## Comparing outward shift of the neighbours and gap between filled and empty levels across point defects in crystals that contain oxygen

The table below lists the outward shift of the neighbours and gap between filled and empty levels of 13 point defects in crystals that contain oxygen, all calculated with PBEsol in VASP.

\begin{tabular}{lrrrr}
\hline
crystal & crystal structure & defect & mean outward shift of neighbours (Å) & gap between filled and empty levels (eV) \\
\hline
PbGeO3 & cubic perovskite & O vacancy, cell of 39 atoms & 0.045 & 0.866 \\
Ba2ZrHfO6 & P4/mmm & Zr vacancy, cell of 39 atoms & 0.104 & 0.000 \\
MgZnO2 & Ima2 & O vacancy (next to 1 Mg and 3 Zn), cell of 31 atoms & -0.130 & 1.421 \\
BaTiB2O6 & R-3 & O vacancy, cell of 29 atoms & -0.305 & 1.107 \\
AlInCu2O4 & P-3m1 & Al-on-Cu antisite, cell of 32 atoms & -0.077 & 0.345 \\
NaCoO2 & R-3m & Na vacancy, cell of 27 atoms & 0.032 & 0.000 \\
NaHO & P2\_1/m & O vacancy, cell of 23 atoms & -0.769 & 3.445 \\
Li2NbBiO6 & R3 & Li-on-Nb antisite, cell of 40 atoms & -0.028 & 0.000 \\
ZnCdW2O8 & P2 & O vacancy (site 2 of 4), cell of 23 atoms & -0.195 & 1.464 \\
MgTiO3 & R-3 & Ti-on-Mg antisite, cell of 40 atoms & -0.065 & 0.000 \\
Mg2SiGeO6 & Cm & O vacancy (site 6 of 6), cell of 29 atoms & -0.163 & 2.121 \\
BaSn2PbO6 & Amm2 & Sn vacancy, cell of 29 atoms & 0.156 & 0.226 \\
Hf3TiO8 & P-43m & O vacancy (4-fold site), cell of 23 atoms & -0.146 & 0.728 \\
\hline
\end{tabular}

In general, the gap between filled and empty levels goes down as the outward shift of the neighbours goes up, although not in every case. One case that goes against this is the O vacancy in PbGeO3 compared with the Ti-on-Mg antisite in MgTiO3. With an outward shift of the neighbours of 0.045 Å against -0.065 Å, the O vacancy in PbGeO3 has the larger outward shift of the neighbours, but its gap between filled and empty levels of 0.866 eV is larger than the 0.000 eV of the Ti-on-Mg antisite in MgTiO3. Likewise, for the Sn vacancy in BaSn2PbO6 and the Na vacancy in NaCoO2 the outward shift of the neighbours is larger for the Sn vacancy in BaSn2PbO6 (0.156 Å against 0.032 Å), but the gap between filled and empty levels does not go along with it: 0.226 eV for the Sn vacancy in BaSn2PbO6 is larger than 0.000 eV for the Na vacancy in NaCoO2. The Sn vacancy in BaSn2PbO6 comes out with the largest outward shift of the neighbours in the table, 0.156 Å, while the O vacancy in NaHO has the smallest, -0.769 Å.